Computed ionisation energy, electron affinity and band gap of sheets that contain sulfur

This page collects calculated values of ionisation energy, electron affinity and band gap for 10 sheets that contain sulfur. All calculations were carried out in GPAW with r2SCAN+D3(BJ). Structural relaxation was carried out beforehand with PBE+D3(BJ), and the resulting structures were used without further change.

```
crystal	form	ionisation energy (eV)	electron affinity (eV)	band gap (eV)
GeSnSe2S2	2 layers	6.03	5.58	0.445
CaBiS2F	single layer	5.00	4.04	0.962
GaS	4 layers	5.96	3.93	2.024
Sb2S3	3 layers	5.59	5.07	0.515
In2S3	turned 180°, S over S	7.17	5.91	1.267
GeSnS4	single layer	6.80	5.58	1.219
InS	turned 180°, S over a hollow	6.34	4.61	1.732
Al2SeS	single layer	6.31	3.91	2.400
SnS2	single layer	7.08	5.18	1.902
As2S3	2 layers	5.77	3.57	2.198
```

Taken as a whole, the entries with a larger band gap show a smaller electron affinity in most cases. In2S3 and Sb2S3 run counter to this tendency. In2S3 has the larger band gap of the two, 1.267 eV against 0.515 eV, but a larger electron affinity, 5.91 eV against 5.07 eV.